### Crystals of space group R3m: mean nearest-neighbour distances

Here we give the mean nearest-neighbour distances of 10 crystals of space group R3m. The values come from PBE calculations in SIESTA. The mean atomic mass comes from the formula alone, not from the calculations.

```
crystal	mean nearest-neighbour distance (Å)	mean atomic mass (u)
Sc2GaPt8Sb	2.7406	153.50
In5Sb4P	2.7943	109.21
Ga6BSb7	2.6154	91.53
Hf2TiN2	2.2257	86.57
In4SbP3	2.6217	84.25
ZrHfN2	2.1253	74.43
Li4MgRh2Pb	2.6988	58.14
Si4Sn	2.4253	46.21
CdSiN2	1.8552	42.13
NaCNO	1.5345	16.25
```

The table shows a trend. When the mean atomic mass is higher, the mean nearest-neighbour distance is mostly larger too. Among the departures from this tendency is Hf2TiN2. Its mean atomic mass of 86.57 u exceeds the 58.14 u of Li4MgRh2Pb, whereas its mean nearest-neighbour distance (2.2257 Å) is smaller than the 2.6988 Å found for Li4MgRh2Pb.

A further case does not fit either. For ZrHfN2 the mean atomic mass is 74.43 u, and for Si4Sn it is 46.21 u. The mean atomic mass of ZrHfN2 is therefore higher. Its mean nearest-neighbour distance, however, is smaller: 2.1253 Å for ZrHfN2 and 2.4253 Å for Si4Sn. In5Sb4P has the largest mean nearest-neighbour distance in the table, 2.7943 Å. NaCNO has the smallest, 1.5345 Å.